**The maximum atomic spin moment and gap between filled and empty levels of point defects in crystals that contain sulfur**

For 6 point defects in crystals that contain sulfur, we calculated the maximum atomic spin moment and gap between filled and empty levels with LDA, using SIESTA. The results are collected in the table that follows. The crystal structures used here had been relaxed beforehand with a different method, PBEsol.

| crystal | crystal structure | defect | max. spin moment of an atom (μB) | gap between filled and empty levels (eV) |
|---|---|---|---|---|
| CdSO4 | Pmn2_1 | S-on-Cd antisite, cell of 24 atoms | 1.272 | 0.2 |
| Bi2S3 | – | 4.76% P, sheet | 0.253 | 0.0 |
| Sr2SnS4 | Ama2 | 6.25% Cl | 0.303 | 0.1 |
| Pb2SeS | R-3m | Pb-on-Se antisite, cell of 28 atoms | 0.001 | 0.0 |
| CaS | rock salt | 6.25% P | 0.569 | 0.0 |
| Zn3Cd3SeS5 | P3m1 | Cd vacancy (site 1 of 3), cell of 35 atoms | 0.001 | 0.0 |

There is a general tendency in the table for a larger gap between filled and empty levels to go along with a larger maximum atomic spin moment. The tendency does not hold everywhere. Compared with CaS with 6.25% P, Sr2SnS4 with 6.25% Cl has a larger gap between filled and empty levels (0.1 eV against 0.0 eV) but a smaller maximum atomic spin moment (0.303 μB against 0.569 μB).